The table below lists the density of states near the Fermi level, net spin moment per atom and Fermi velocity of 9 crystals of two elements. All values were calculated with LDA in VASP 6.6.1.

| crystal | DOS within 0.2 eV of the Fermi level (states/eV per atom) | net moment per atom (μB) | mean Fermi velocity (×10⁵ m/s) |
|---|---|---|---|
| TbAs (rock salt) | 4.5 | 3.0 | 0.363 |
| TmZn (CsCl type) | 4.8 | 0.6 | 0.698 |
| SmBi (rock salt) | 6.0 | 2.7 | 0.724 |
| Ni3Pd (Pmm2) | 2.0 | 0.5 | 1.750 |
| CoW3 (Fm-3m) | 1.1 | 0.3 | 2.454 |
| VPt3 (I4/mmm) | 1.0 | 0.0 | 2.857 |
| NiO (zinc blende) | 1.1 | 0.6 | 3.036 |
| NiPd (CsCl type) | 1.6 | 0.0 | 3.101 |
| TaCo (CsCl type) | 1.5 | 0.0 | 3.730 |

As a rule, crystals with a higher Fermi velocity have a smaller net spin moment per atom, though the tendency is not strict. Compare NiO with CoW3: the Fermi velocity of NiO is higher (3.036 ×10⁵ m/s against 2.454 ×10⁵ m/s), while its net spin moment per atom is larger (0.6 μB against 0.3 μB). This runs against the tendency.